Values of maximum atomic spin moments in crystals that contain lead

For 6 crystals that contain lead, the maximum atomic spin moments were calculated with HISS in the unnamed code and are given below. Structure relaxation was done separately, with r2SCAN, before these calculations. Mean atomic masses are taken from the chemical formula, not calculated.

```
crystal          mean atomic mass (u)  max. spin moment of an atom (μB)
FePbO2 (Cmcm)                   73.76                             1.838
In5Fe6Pb (Immm)                 93.03                             2.919
InFe2Pb (Imm2)                 108.43                             2.998
InFe6Pb5 (Imm2)                123.82                             3.082
FePb (P6/mmm)                  131.52                             3.137
MnPbO2 (Cmcm)                   73.53                             3.230
```

MnPbO2 marks the upper end of the maximum atomic spin moment range with 3.230 μB, and FePbO2 the lower end with 1.838 μB. The mean atomic mass does not follow the maximum atomic spin moment in any clear way.